Here are 11 nitrogen-doped crystals. For each I give the change in volume per atom, distance to the site's neighbours and substitution energy as I calculated them at the SevenNet-l3i5+D3(BJ) level with SevenNet.

| crystal | crystal structure | defect | change in volume (%) | mean distance to neighbours (Å) | substitution energy (eV) |
|---|---|---|---|---|---|
| K6Si2O7 | P2_1/c | N-doped, cell of 30 atoms | 1.4 | 1.7557 | 5.2 |
| LaClO | P4/nmm | N-doped, cell of 24 atoms | 0.5 | 2.3759 | 5.2 |
| Ta2O5 | C2/m | N-doped, cell of 28 atoms | 2.2 | 1.8965 | 4.5 |
| MgZnO2 | Pmmn | N-doped, −2% biaxial strain in the (010) plane, cell of 32 atoms | 0.0 | 2.0700 | 4.1 |
| MgZn3O4 | R-3m | N-doped, cell of 32 atoms | -0.5 | 2.0889 | 3.8 |
| Ca3PbO | Pm-3m | N-doped, cell of 35 atoms | 0.0 | 2.3811 | 3.5 |
| PtSn2S6 | P-3m1 | N-doped, cell of 36 atoms | -0.9 | 2.1162 | 3.1 |
| HgO | Pnma | N-doped, cell of 32 atoms | -1.5 | 2.0727 | 3.0 |
| SiC | P6_3mc | N-doped, cell of 32 atoms | -0.3 | 1.9010 | -1.1 |
| Si2SnC3 | Imm2 | N-doped, cell of 30 atoms | -0.8 | 1.8641 | -1.9 |
| Y2CS | R-3m | N-doped, cell of 28 atoms | -0.7 | 2.4941 | -2.8 |

As far as I can see, change in volume per atom and substitution energy tend to rise together here. One case that goes against this is N-doped Y2CS and N-doped HgO: N-doped Y2CS has the larger change in volume per atom of the two (-0.7 % against -1.5 %), yet its substitution energy of -2.8 eV is lower than the 3.0 eV of N-doped HgO. I averaged the substitution energy separately: -1.9 eV for the 3 crystals that contain carbon, and 4.0 eV for the rest.

The defect energies assume neutral defects and atoms exchanged with the pure elements.